Given below are Poisson's ratio, minimum optical phonon frequency and elastic constant C13 of 11 crystals of space group P4/mmm, as calculated with SevenNet-0 using SevenNet.

| crystal | Poisson's ratio | min. optical phonon at Γ (cm⁻¹) | C13 (GPa) |
|---|---|---|---|
| Sr2ScNbO6 | 0.2744 | -145.7 | 74.8 |
| BaHf2PbO6 | 0.2757 | -85.8 | 92.4 |
| Ba2Sn3PbO9 | 0.2628 | -84.8 | 83.4 |
| NiPt2W | 0.3629 | 20.1 | 234.2 |
| NbCo2Pt | 0.3775 | 59.8 | 142.0 |
| TaCo2Rh | 0.3881 | 61.1 | 185.6 |
| Mn2FePt | 0.2788 | 69.8 | 109.1 |
| MnCo6Pt | 0.3535 | 76.4 | 138.6 |
| AlRu2Mo | 0.4318 | 87.3 | 232.5 |
| BaNaTa2O6 | 0.2893 | 88.0 | 96.0 |
| TaAlCo2 | 0.4073 | 90.4 | 171.0 |

A higher Poisson's ratio mostly goes with a higher minimum optical phonon frequency here. Compare TaCo2Rh (Poisson's ratio 0.3881, minimum optical phonon frequency 61.1 cm⁻¹) with BaNaTa2O6 (Poisson's ratio 0.2893, minimum optical phonon frequency 88.0 cm⁻¹). TaCo2Rh has the higher Poisson's ratio, yet the lower minimum optical phonon frequency. Of all entries, TaAlCo2 has the highest minimum optical phonon frequency (90.4 cm⁻¹) and Sr2ScNbO6 the lowest (-145.7 cm⁻¹). A close match in Poisson's ratio is found for BaHf2PbO6 and Mn2FePt, at 0.2757 and 0.2788. In minimum optical phonon frequency they are clearly apart, at -85.8 cm⁻¹ and 69.8 cm⁻¹. The 4 crystals that contain oxygen have a mean minimum optical phonon frequency of -57.1 cm⁻¹, the others a mean of 66.4 cm⁻¹. In the phonon table, an imaginary frequency is listed as a negative value. Such a mode means that the structure is unstable as given. These calculations do not establish that every crystal listed can be made. Some of them exist only on paper.